## Static permittivity and refractive index at 589 nm of crystals of three elements

Let's look at 14 crystals of three elements. We use VASP with PBEsol to calculate their static permittivity and refractive index at 589 nm, and the table sums them up.

```
crystal  structure  static relative permittivity  refractive index at 589 nm
YCuS2        P-4m2                         11.14                         3.7
AlCuS2    P6_3/mmc                          9.89                         3.2
LaSO          Cmce                         15.58                         2.8
AlCuO2    P6_3/mmc                          9.52                         2.8
SiPb6O8      F-43m                         11.71                         2.7
Al6AsN5       P31m                         11.47                         2.7
SrBi2O6      P-31m                         11.60                         2.6
ZnCN2         R-3m                         16.42                         2.5
ZnSiN2      Pna2_1                          9.64                         2.4
SrSnO3      I4/mcm                         19.88                         2.3
SrSnO3        Imma                         19.07                         2.3
MgSiO3        Cmcm                         13.93                         1.9
MgSiO3         R-3                          9.45                         1.8
SiC2N4       Pn-3m                          4.61                         1.8
```

AlCuO2 and MgSiO3 (R-3) have almost the same static permittivity, 9.52 and 9.45, but their refractive index at 589 nm differs clearly: 2.8 against 1.8. We find no clear link between static permittivity and refractive index at 589 nm across this table. Group the 3 crystals that contain sulfur together, and their mean refractive index at 589 nm comes to 3.2. The rest come to 2.3.